# Crystals that contain gallium compared by band gap and effective electron mass

We calculated the band gap and effective electron mass of 9 crystals that contain gallium with PBEsol, running the calculations in SIESTA. The table gathers the results. The structures used here were relaxed beforehand with PBE, another method.

| crystal | structure | band gap (eV) | electron mass (mₑ) |
|---|---|---|---|
| YGaO3 | I4/mcm | 3.523 | 0.80 |
| ScAlGa2N4 | Pm | 2.590 | 0.25 |
| AlGa2InO6 | R3 | 2.297 | 0.23 |
| ScGa3O6 | P-3m1 | 2.044 | 0.28 |
| YGa5N6 | P3m1 | 1.512 | 0.16 |
| Ga3InO6 | Cm | 1.172 | 0.17 |
| AlGa5As3P3 | Pm | 1.033 | 0.07 |
| Na2GaCoO4 | P-3m1 | 0.784 | 1.94 |
| Sc4GaN5 | R-3m | 0.310 | 0.30 |

The largest band gap belongs to YGaO3 (3.523 eV), the smallest to Sc4GaN5 (0.310 eV). Plotting band gap against effective electron mass for these crystals would give no clear trend. Band gaps calculated with PBEsol are usually smaller than measured ones.